## Worked example with crystals that contain vanadium: maximum atomic spin moments

Below you will find 10 crystals that contain vanadium. Their maximum atomic spin moments were calculated with AM05, and VASP was the program used. Keep in mind that the mean atomic mass needs no calculation of this kind, since the formula already fixes it.

| crystal | mean atomic mass (u) | max. spin moment of an atom (μB) |
|---|---|---|
| Ta3VC2 (P6_3/mmc) | 103 | 0.00 |
| VNi2Sb (Heusler) | 73 | 1.35 |
| VGeSnC (P3m1) | 64 | 1.07 |
| V3Zn (Cu3Au type) | 55 | 0.11 |
| NbVW2O8 (Cmm2) | 53 | 0.00 |
| VCuO2 (P6_3/mmc) | 37 | 0.24 |
| VO2 (rutile) | 28 | 1.01 |
| VO2 (fluorite) | 28 | 1.12 |
| TiVO4 (I-4m2) | 27 | 0.90 |
| MgVN2 (P6_3/mmc) | 26 | 0.50 |

Comparing mean atomic mass and maximum atomic spin moment in this table, no clear relation between the two appears.